We calculated the net spin moment per atom and density of states near the Fermi level of 14 crystals that contain iron with PBE, running the calculations in SIESTA. The table gathers the results. The structures used here were relaxed beforehand with PBEsol, another method. One column needs no calculation at all: the mean atomic mass comes straight from the formula.

| crystal | structure | mean atomic mass (u) | net moment per atom (μB) | DOS within 0.2 eV of the Fermi level (states/eV per atom) |
|---|---|---|---|---|
| MnFe5Co2Ni2 | P4/mmm | 56.94 | 1.923 | 1.121 |
| Fe2Co5Pt3 | P3m1 | 99.16 | 1.450 | 1.107 |
| Fe2Pd | P6_3/mmc | 72.70 | 2.007 | 1.060 |
| FeNi3 | I4/mmm | 57.98 | 1.151 | 0.966 |
| Fe2CoIr | Cmmm | 90.71 | 1.931 | 0.832 |
| FeSb2 | I4/mcm | 99.79 | 0.000 | 0.814 |
| Fe2Co3Ni3 | Pmmm | 58.07 | 1.491 | 0.810 |
| FeNiPdPt | Pmmm | 104.01 | 1.161 | 0.782 |
| Fe2CoNi | I-4m2 | 57.33 | 1.849 | 0.778 |
| FeNiB | Fmmm | 41.78 | 0.622 | 0.768 |
| FeMoB2 | Pmc2_1 | 43.35 | 0.401 | 0.574 |
| RbFe2Bi2 | I4/mmm | 123.02 | 0.926 | 0.488 |
| LaFeO3 | cubic perovskite | 48.55 | 0.586 | 0.447 |
| Fe2CS | Pmc2_1 | 38.94 | 0.184 | 0.445 |

Sort the rows by density of states near the Fermi level and the net spin moment per atom mostly climbs along with it, so a higher density of states near the Fermi level usually means a larger net spin moment per atom. FeSb2 and RbFe2Bi2 run against this tendency. FeSb2 has the higher density of states near the Fermi level of the two (0.814 states/eV per atom and 0.488 states/eV per atom), while its net spin moment per atom is smaller (0.000 μB and 0.926 μB). The same kind of deviation appears for FeNi3 and Fe2CoNi. Although FeNi3 has the higher density of states near the Fermi level of the two (0.966 states/eV per atom versus 0.778 states/eV per atom), its net spin moment per atom is smaller: 1.151 μB for FeNi3 and 1.849 μB for Fe2CoNi. Averaged over the 5 crystals that contain cobalt, the net spin moment per atom is 1.729 μB, compared with 0.782 μB for the remaining crystals.